For 14 films that contain niobium, the table gives the minimum direct gap and ionisation energy as calculated with PBEsol in GPAW 26.7.0.

| crystal | crystal structure | film | minimum direct gap (eV) | ionisation energy (eV) |
|---|---|---|---|---|
| LaNbO4(001) | I4_1/a | 5.8 Å | 4.2 | 6.799 |
| Nb2Te3(010) | C2/m | 3.6 Å | 0.2 | 4.532 |
| Sc2TaNbO8(001) | Immm | 6.8 Å | 3.3 | 7.070 |
| LiNbS3(11-20) | R-3 | 6.1 Å | 1.0 | 6.424 |
| LiNbS2(10-10) | P6_3/mmc | 5.8 Å | 0.3 | 4.660 |
| YNbSN2(11-20) | P-6m2 | 7.3 Å | 0.7 | 5.506 |
| NbSiC2(10-10) | P6_3mc | 5.5 Å | 0.4 | 5.126 |
| TaNbO5(010) | Cm | 3.8 Å | 2.8 | 6.762 |
| Na2TaNbO6(11-20) | R-3 | 11.0 Å | 2.8 | 6.530 |
| NbPO5(100) | P4/nmm | 9.7 Å | 2.5 | 7.566 |
| YNbO4(010) | C2/c | 16.4 Å | 3.3 | 7.120 |
| TaNbAg2O6(11-20) | R-3 | 5.5 Å | 2.4 | 5.709 |
| LaNbSi2O8(100) | I-4m2 | 6.9 Å | 2.7 | 7.222 |
| Nb2O5(100) | C2/m | 19.3 Å | 1.9 | 5.835 |

Highest value of ionisation energy: NbPO5(100), 7.566 eV. Lowest value: Nb2Te3(010), 4.532 eV. Crystals with a higher ionisation energy mostly have a larger minimum direct gap as well. NbPO5(100) and LaNbO4(001) run against this tendency. NbPO5(100) has the higher ionisation energy, 7.566 eV against 6.799 eV, but its minimum direct gap, 2.5 eV, is smaller than the 4.2 eV of LaNbO4(001). The 9 crystals that contain oxygen have a mean ionisation energy of 6.735 eV. The others have a mean of 5.250 eV. Compare LiNbS3(11-20) and Na2TaNbO6(11-20): ionisation energy 6.424 eV and 6.530 eV, minimum direct gap 1.0 eV and 2.8 eV. The first pair is close, the second is not.